Crystals with the fcc structure compared by density, elastic constant C11 and shear modulus

Calculated values of density, elastic constant C11 and shear modulus for 8 crystals with the fcc structure are collected in the table. The calculations used revTPSS in VASP.

\begin{tabular}{lrrr}
\hline
crystal & density (g/cm³) & C11 (GPa) & shear modulus (GPa) \\
\hline
Rh & 12.492 & 474 & 179.08 \\
La & 6.672 & 41 & 16.23 \\
Y & 4.655 & 59 & 24.46 \\
Ir & 22.680 & 654 & 249.98 \\
Au & 19.189 & 198 & 29.92 \\
Cu & 9.424 & 222 & 66.78 \\
Ni & 9.408 & 335 & 114.57 \\
Ti & 4.696 & 146 & 42.69 \\
\hline
\end{tabular}

The density is highest for Ir (22.680 g/cm³) and lowest for Y (4.655 g/cm³). On the whole, the crystals with a higher density are also those with a higher elastic constant C11, with some exceptions. Au runs against this: its density is higher than that of Ni (19.189 g/cm³ against 9.408 g/cm³), yet its elastic constant C11, 198 GPa, is lower than the 335 GPa of Ni.